The table lists the density and mean nearest-neighbour distance of 8 crystals that contain bismuth, calculated with PBEsol in the unnamed code. The column with the mean atomic mass follows from the formula alone.

```
crystal     structure  mean atomic mass (u)  density (g/cm³)  mean nearest-neighbour distance (Å)
AlBiO3            R-3                  56.8             6.54                               1.9386
Li3Bi          I4/mmm                  57.4             5.18                               2.8795
Ga3BiP2          P3m1                  80.0             5.63                               2.4130
ZnCu6Bi         P-6m2                  82.0             9.99                               2.5524
Li2AgBi         F-43m                  82.7             7.22                               2.9129
NaBi4IO6       P6/mmm                  90.2             6.00                               2.3474
In4BiSb3         I4mm                 129.2             7.66                               3.0190
Ag3AuBi3Sb       Pmm2                 158.7            10.83                               2.9533
```

The largest mean nearest-neighbour distance belongs to In4BiSb3 (3.0190 Å). The smallest belongs to AlBiO3 (1.9386 Å). In general, the mean nearest-neighbour distance is larger where the mean atomic mass is higher. NaBi4IO6 does not follow this tendency: its mean atomic mass is higher than that of Li3Bi (90.2 u compared with 57.4 u), yet its mean nearest-neighbour distance is smaller (2.3474 Å compared with 2.8795 Å).